The table below listed the substitution energy and maximum gap near the Fermi level of 20 tellurium-doped crystals that contain selenium, all calculated with r2SCAN in VASP.

```
crystal       crystal structure                             defect  substitution energy (eV)  max. gap near the Fermi level (eV)
K3BaSe2Cl                P4/mmm         Te-doped, cell of 28 atoms                      3.04                                 1.6
Cu2ZnSnSe4                  I-4         Te-doped, cell of 32 atoms                      2.52                                 0.2
BiSeI                      Pnma         Te-doped, cell of 24 atoms                      1.65                                 0.9
ThSeO                    P4/nmm         Te-doped, cell of 24 atoms                      1.30                                 1.1
Hf3Se5S                       –  Te-doped, sheet, cell of 36 atoms                      1.30                                 1.0
MgSe                  rock salt         Te-doped, cell of 54 atoms                      1.26                                 2.3
Zn5HgSeS5                  P3m1         Te-doped, cell of 48 atoms                      1.17                                 1.4
CaSe                  rock salt         Te-doped, cell of 32 atoms                      1.03                                 2.5
ScZrAgSe4                  Imma         Te-doped, cell of 56 atoms                      0.89                                 0.5
AlCuSe2                   I-42d         Te-doped, cell of 32 atoms                      0.85                                 1.5
In3AgP2Se2                P-4m2         Te-doped, cell of 32 atoms                      0.84                                 0.2
Ga2Se2S                    Imm2         Te-doped, cell of 45 atoms                      0.66                                 1.8
MgHgSe2                     R3m         Te-doped, cell of 28 atoms                      0.65                                 0.6
Cd3SeS2                    Imm2         Te-doped, cell of 30 atoms                      0.63                                 1.3
Cd2SeS                     P3m1         Te-doped, cell of 36 atoms                      0.57                                 0.9
Mo3Se4                      R-3         Te-doped, cell of 28 atoms                      0.53                                 1.2
Ag2HgSiSe2S2                 C2         Te-doped, cell of 32 atoms                      0.45                                 0.5
Cd4Hg2Se5S                 P3m1         Te-doped, cell of 36 atoms                      0.42                                 0.2
Rb5CuSe3                  P-62m         Te-doped, cell of 27 atoms                      0.23                                 0.7
Pt3Se4S2                      –  Te-doped, sheet, cell of 27 atoms                      0.17                                 1.5
```

Comparing the columns for maximum gap near the Fermi level and substitution energy revealed no clear tendency in either direction. For the 3 entries that contain silver, the mean maximum gap near the Fermi level came to 0.4 eV, whereas the other entries gave 1.2 eV.